I have now computed density of states near the Fermi level and surface energy for 14 films that contain copper with LDA, running Quantum ESPRESSO, and the results are collected in the following table.

| crystal | crystal structure | film | DOS within 0.2 eV of the Fermi level (states/eV per atom) | surface energy (J/m²) |
|---|---|---|---|---|
| Cu2IN(100) | I-4m2 | 7.1 Å | 0.489 | 0.47 |
| Ca2CuCl2O2(100) | I4/mmm | 3.8 Å | 0.202 | 0.81 |
| BaSrCuO3(010) | Imm2 | 6.0 Å | 0.321 | 1.11 |
| Cu3Sn(0001) | P6_3/mmc | 8.4 Å | 0.279 | 1.22 |
| Al2Cu(100) | I4/mcm | 5.9 Å | 0.397 | 1.54 |
| Cu4Au(10-11) | R-3m | 6.9 Å | 0.319 | 1.59 |
| Al5Ni2Cu2Pt(11-20) | P3m1 | 4.0 Å | 0.615 | 1.72 |
| CoCuAg(110) | I4mm | 9.2 Å | 1.061 | 1.76 |
| Ni3CuPt2(001) | P2/m | 12.5 Å | 1.752 | 2.03 |
| Cu4Pt(10-11) | R-3m | 6.7 Å | 0.421 | 2.09 |
| TiNiCu(110) | I4mm | 10.8 Å | 0.601 | 2.12 |
| Hf2Cu(110) | I4/mmm | 4.4 Å | 1.332 | 2.13 |
| NiCu(001) | C2/m | 12.6 Å | 1.172 | 2.44 |
| Co4Cu(001) | Immm | 18.2 Å | 1.022 | 3.20 |

Of the crystals in the table, Ni3CuPt2(001) has the highest density of states near the Fermi level (1.752 states/eV per atom) and Ca2CuCl2O2(100) the lowest density of states near the Fermi level (0.202 states/eV per atom). On the whole, a higher surface energy is mostly found in the crystals whose density of states near the Fermi level is higher. The trend fails for Cu2IN(100) and Cu4Au(10-11). Cu2IN(100) leads in density of states near the Fermi level, 0.489 states/eV per atom to 0.319 states/eV per atom, and yet its surface energy of 0.47 J/m² is lower than the 1.59 J/m² of Cu4Au(10-11). Among the crystals that contain nickel, 4 in all, the density of states near the Fermi level averages 1.035 states/eV per atom, against 0.584 states/eV per atom for the others.